**Calculated minimum optical phonon frequency, band gap and formation energy for crystals of space group R-3m that contain germanium**

For 7 crystals of space group R-3m that contain germanium, the minimum optical phonon frequency, band gap and formation energy below were calculated with PBE in the unnamed plane-wave code. The column for mean atomic mass is derived from the formula alone.

| crystal | min. optical phonon at Γ (cm⁻¹) | band gap (eV) | formation energy (eV/atom) | mean atomic mass (u) |
|---|---|---|---|---|
| Ge2B13 | -225 | 0.0 | 0.335 | 19.1 |
| Zr3Ge3N8 | -77 | 0.0 | -0.536 | 43.1 |
| SiGe | 85 | 0.4 | 0.023 | 50.4 |
| GeSnN2 | -154 | 0.0 | 0.615 | 54.8 |
| Cs4TiGeCl12 | 23 | 2.3 | -1.683 | 59.9 |
| Ge2SeS | -108 | 0.0 | -0.209 | 64.1 |
| Ga13Ge2 | 18 | 0.0 | 0.062 | 70.1 |

SiGe has the highest minimum optical phonon frequency in the table (85 cm⁻¹), and Ge2B13 has the lowest (-225 cm⁻¹). Where the minimum optical phonon frequency is higher, the band gap is mostly larger as well. SiGe runs against this: its minimum optical phonon frequency is higher than that of Cs4TiGeCl12 (85 cm⁻¹ against 23 cm⁻¹), but its band gap is smaller (0.4 eV against 2.3 eV).

The band gaps here come from PBE, which usually underestimates them relative to measurement. A negative frequency in the table denotes an imaginary mode, so the structure is not stable in this form.